For 13 crystals of three elements, the table gives the formation energy, density of states near the Fermi level and volume per atom. These are calculated values, obtained with PBEsol in Quantum ESPRESSO 7.5. Note the difference in origin: the mean atomic mass follows from the formula, while the other values were calculated.

```
crystal            formation energy (eV/atom)  mean atomic mass (u)  DOS within 0.2 eV of the Fermi level (states/eV per atom)  volume per atom (Å³)
Fe3Co2O5 (R-3m)                       -0.7686                 36.54                                                        0.9                  9.39
Zr2NbO6 (I4/mmm)                      -3.1333                 41.26                                                        0.5                 10.58
Zr2SiO3 (P-6m2)                       -1.9949                 43.09                                                        0.5                 12.93
Zr3Ti2N5 (I4/mmm)                     -1.9033                 43.94                                                        0.4                 10.94
Al2CuAg (Heusler)                     -0.0317                 56.34                                                        0.4                 14.55
Fe3Co2Ni (P4/mmm)                      0.0065                 57.35                                                        1.0                 10.99
Hf2TiSi6 (C222)                       -0.5967                 63.71                                                        0.4                 15.19
TaNb3N4 (C2/m)                        -1.1928                 64.46                                                        0.4                 10.52
TaSbS5 (I4mm)                         -0.1573                 66.14                                                        0.4                 32.94
Ba3Al2Si2 (Immm)                      -0.3844                 74.59                                                        0.6                 30.31
Ta2WSi6 (C222)                        -0.5095                 79.36                                                        0.3                 13.96
Cd4CuAs3 (P-6m2)                       0.1415                 92.24                                                        0.3                 21.09
RbLiAu2 (P4/mmm)                      -0.1913                121.59                                                        0.2                 21.66
```

The volume per atom ranges from 9.39 Å³ for Fe3Co2O5 up to 32.94 Å³ for TaSbS5. There is a tendency for the volume per atom and the mean atomic mass to rise together: crystals with a larger volume per atom usually have a higher mean atomic mass. One exception: Zr2SiO3 has a larger volume per atom than TaNb3N4 (12.93 Å³ against 10.52 Å³), while its mean atomic mass is lower (43.09 u against 64.46 u). The mean volume per atom is 10.97 Å³ for the 3 crystals that contain oxygen and 18.21 Å³ for all the others.